Computed band gaps for a set of crystals that contain zinc

The following table holds the band gaps of 13 crystals that contain zinc. The values come from calculations in GPAW with LDA. The crystal structures were relaxed beforehand with PBEsol. The calculations do not determine the mean atomic mass, which the formula gives.

```
crystal                band gap (eV)  mean atomic mass (u)
ZnPb2TeSe2 (Immm)              0.000                127.55
ZnCdCu4Ge2Te8 (C2)             0.000                 99.88
Mg2Zn2Te3Se (Pm)               0.648                 80.14
Mg3ZnCd2Se6 (Cm)               1.324                 69.75
Zn2Co2Ru2SiGe (P-4m2)          0.000                 68.94
ZnSnP2 (I-42d)                 0.697                 61.51
CaZn2SeS2 (Imm2)               1.675                 52.32
TiZnCdSnO6 (R3)                2.314                 44.04
MgZn4CdO6 (P3)                 0.858                 41.19
ZnFeO2 (P4/mmm)                0.000                 38.31
ZnBeS2 (P3m1)                  3.042                 34.63
MgZn2O3 (P31m)                 1.470                 33.84
MgZnO2 (Pmmn)                  2.338                 30.42
```

Across the table, the band gap mostly decreases as the mean atomic mass increases. Mg3ZnCd2Se6 and ZnFeO2 depart from this tendency. The mean atomic mass of Mg3ZnCd2Se6 is higher (69.75 u against 38.31 u), but its band gap is larger (1.324 eV against 0.000 eV). A similar mean atomic mass does not imply a similar band gap: Mg3ZnCd2Se6 has 69.75 u and 1.324 eV, Zn2Co2Ru2SiGe has 68.94 u and 0.000 eV. Calculations of this kind do not show whether all of these crystals can be made. Some exist only on paper.